### Table of elastic constant C33, elastic constant C44, volume per atom and entropy at 298 K for crystals of space group I-4

The table below gives the elastic constant C33, elastic constant C44, volume per atom and entropy at 298 K of 13 crystals of space group I-4, as calculated with PET-OMAD-S in UPET.

| crystal | C33 (GPa) | C44 (GPa) | volume per atom (Å³) | entropy at 298 K (J/(K·mol of atoms)) |
|---|---|---|---|---|
| SiGeO4 | 64 | 32 | 15.5 | 17 |
| AlGaCdS4 | 55 | 32 | 22.1 | 29 |
| Ga2CdS4 | 57 | 32 | 22.2 | 31 |
| Ga2HgS4 | 58 | 31 | 22.2 | 33 |
| ZnGa2Se4 | 70 | 37 | 23.5 | 36 |
| ZnGaInSe4 | 53 | 27 | 24.8 | 38 |
| ZnAlInSe4 | 53 | 28 | 24.8 | 37 |
| Ga2CdSe4 | 53 | 29 | 25.3 | 38 |
| In2CdS4 | 45 | 24 | 25.3 | 34 |
| AlInCdSe4 | 47 | 24 | 26.5 | 38 |
| HfSnS4 | 25 | 11 | 28.0 | 36 |
| Ga2HgTe4 | 48 | 25 | 31.2 | 46 |
| Ga2CdTe4 | 49 | 26 | 31.3 | 44 |

A tendency can be seen for the entropy at 298 K to be higher where the volume per atom is larger. An exception is seen with HfSnS4 and ZnGaInSe4: HfSnS4 has the larger volume per atom (28.0 Å³ against 24.8 Å³), yet its entropy at 298 K (36 J/(K·mol of atoms)) is lower than that of ZnGaInSe4 (38 J/(K·mol of atoms)).

The tendency is also broken by In2CdS4 and ZnAlInSe4. Although a larger volume per atom is found for In2CdS4 (25.3 Å³, compared with 24.8 Å³ for ZnAlInSe4), its entropy at 298 K, 34 J/(K·mol of atoms), is lower than the 37 J/(K·mol of atoms) of ZnAlInSe4. The highest entropy at 298 K in the table is found for Ga2HgTe4 (46 J/(K·mol of atoms)), and the lowest for SiGeO4 (17 J/(K·mol of atoms)).